For this exercise I calculated the Fermi velocity and maximum atomic spin moment of 12 crystals of two elements with r2SCAN, running VASP 6.6.1, and collected the results in the table below. For the structures themselves I relied on a prior relaxation with PBEsol. Only the mean atomic mass is not a calculated result here. The formula determines it.

| crystal | mean Fermi velocity (×10⁵ m/s) | mean atomic mass (u) | max. spin moment of an atom (μB) |
|---|---|---|---|
| RuRe (CsCl type) | 5.03 | 143.64 | 0.8 |
| NiPt (WC type) | 3.06 | 126.89 | 0.9 |
| MnRu3 (R-3m) | 4.26 | 89.54 | 3.5 |
| SmO (rock salt) | 1.38 | 83.18 | 5.4 |
| AlRu3 (Fm-3m) | 2.62 | 82.55 | 1.6 |
| CoRh (P3m1) | 3.31 | 80.92 | 2.0 |
| CoMo (WC type) | 3.96 | 77.44 | 1.0 |
| FeCo (Cmme) | 4.01 | 57.39 | 2.7 |
| CrNi3 (P-6m2) | 2.84 | 57.02 | 0.6 |
| Mn3Al (I4/mmm) | 3.19 | 47.95 | 3.3 |
| Al2Co (P-3m1) | 5.53 | 37.63 | 1.0 |
| FeB2 (P6/mmm) | 3.37 | 25.82 | 0.9 |

In this table, maximum atomic spin moment and Fermi velocity are not related in any clear way. The maximum atomic spin moment ranges from 0.6 μB for CrNi3 up to 5.4 μB for SmO.